**Comparison of work function, surface energy and density of states near the Fermi level across films that contain magnesium**

For 8 films that contain magnesium, the work function, surface energy and density of states near the Fermi level were calculated with PBE, using GPAW, and the results are collected in the following table.

| crystal | crystal structure | film | work function (eV) | surface energy (J/m²) | DOS within 0.2 eV of the Fermi level (states/eV per atom) |
|---|---|---|---|---|---|
| Mg2Zn(10-10) | P-62m | 9.3 Å | 3.592 | 0.68 | 0.402 |
| Mg5Ge(10-10) | R32 | 6.3 Å | 3.703 | 0.64 | 0.465 |
| MgAgSb(100) | P4/nmm | 8.9 Å | 3.739 | 0.41 | 0.184 |
| MgRh(110) | CsCl type | 4.4 Å | 3.865 | 1.44 | 1.599 |
| MgPd(110) | CsCl type | 9.0 Å | 4.048 | 1.08 | 0.428 |
| MgNiBi(110) | half-Heusler | 8.9 Å | 4.147 | 0.81 | 0.687 |
| MgB2(11-20) | P6/mmm | 4.6 Å | 4.287 | 2.51 | 0.481 |
| MgAlAg2(110) | Heusler | 9.2 Å | 4.316 | 0.80 | 0.349 |

The density of states near the Fermi level and the surface energy are seen to rise together in most cases, so that crystals with a higher density of states near the Fermi level tend to show a higher surface energy. Exceptions do occur. For Mg5Ge(10-10), a density of states near the Fermi level of 0.465 states/eV per atom is found together with a surface energy of 0.64 J/m², and for MgAlAg2(110), a density of states near the Fermi level of 0.349 states/eV per atom together with a surface energy of 0.80 J/m². Thus Mg5Ge(10-10) has the higher density of states near the Fermi level, but its surface energy is lower. The highest density of states near the Fermi level in the table is found for MgRh(110), at 1.599 states/eV per atom, and the lowest density of states near the Fermi level for MgAgSb(100), at 0.184 states/eV per atom.